This table lists the Young's modulus and Poisson's ratio of 15 crystals that contain iridium. All values were calculated with PET-OMAD-S in UPET 0.3.1.

| crystal | Young's modulus (GPa) | Poisson's ratio |
|---|---|---|
| Al4CuIr (I422) | 47 | 0.44 |
| GaIr2Pb (P-6m2) | 93 | 0.40 |
| Al3Ir (Cu3Au type) | 124 | 0.39 |
| Al6RhIr (P-6m2) | 124 | 0.37 |
| Ir2P (antifluorite) | 246 | 0.36 |
| Al4CuIr (Pmmn) | 101 | 0.34 |
| AlGa3Ir4 (Im-3m) | 214 | 0.34 |
| AgIrRu2 (Pmm2) | 257 | 0.34 |
| IrMoGe2 (P2_1) | 195 | 0.32 |
| CaZrIr4 (Pmma) | 220 | 0.32 |
| Nb3Ir (Pm-3n) | 225 | 0.32 |
| TiAgIr2 (P4/mmm) | 311 | 0.29 |
| HfInIrRu (F-43m) | 264 | 0.28 |
| IrSbS (Pmn2_1) | 189 | 0.27 |
| NbVIr6 (Fm-3m) | 501 | 0.24 |

- The highest Poisson's ratio belongs to Al4CuIr (I422) (0.44). The lowest Poisson's ratio belongs to NbVIr6 (0.24).
- Crystals with a higher Young's modulus tend to have a lower Poisson's ratio.
- Take AgIrRu2 and IrSbS. The Young's modulus of AgIrRu2 is higher, 257 GPa against 189 GPa. But its Poisson's ratio is higher, 0.34 against 0.27.
- The 5 crystals that contain aluminium have a mean Poisson's ratio of 0.38. For the others the mean is 0.31.